**Calculated Young's modulus, longitudinal speed of sound and transverse speed of sound for crystals of space group P-43m**

Below you will find 13 crystals of space group P-43m. Their Young's modulus, longitudinal speed of sound and transverse speed of sound were calculated with PBEsol, and the unnamed code was the program used.

| crystal | Young's modulus (GPa) | longitudinal speed of sound (km/s) | transverse speed of sound (km/s) |
|---|---|---|---|
| Al4PN3 | 209.28 | 9.43 | 5.25 |
| Si7Ge | 147.78 | 7.89 | 4.68 |
| Al4As3P | 104.38 | 6.20 | 3.48 |
| Zr3TiNi4Ge4 | 219.32 | 6.06 | 3.44 |
| SiGe7 | 122.95 | 5.28 | 3.20 |
| Ti4Pt4Si3Ge | 188.80 | 5.40 | 2.77 |
| BeCu3S4 | 84.41 | 5.72 | 2.72 |
| Ti4Pd3PtGe4 | 152.53 | 5.33 | 2.66 |
| Sc4Au4Ge3Sn | 120.92 | 4.35 | 2.28 |
| TaCu3Se4 | 61.97 | 3.35 | 1.96 |
| MnCd3Te4 | 36.00 | 3.24 | 1.53 |
| Cd3HgTe4 | 37.97 | 3.08 | 1.49 |
| Hg4Te3S | 31.85 | 2.78 | 1.21 |

One trend stands out: when the Young's modulus is higher, the transverse speed of sound is in most cases higher too. Looking closely, Ti4Pd3PtGe4 and Al4As3P do not fit the pattern. The Young's modulus is 152.53 GPa for Ti4Pd3PtGe4 and 104.38 GPa for Al4As3P, while the transverse speed of sound is 2.66 km/s for Ti4Pd3PtGe4 and 3.48 km/s for Al4As3P, so the transverse speed of sound of Ti4Pd3PtGe4 is lower. A quick scan shows that the Young's modulus ranges from 31.85 GPa for Hg4Te3S up to 219.32 GPa for Zr3TiNi4Ge4.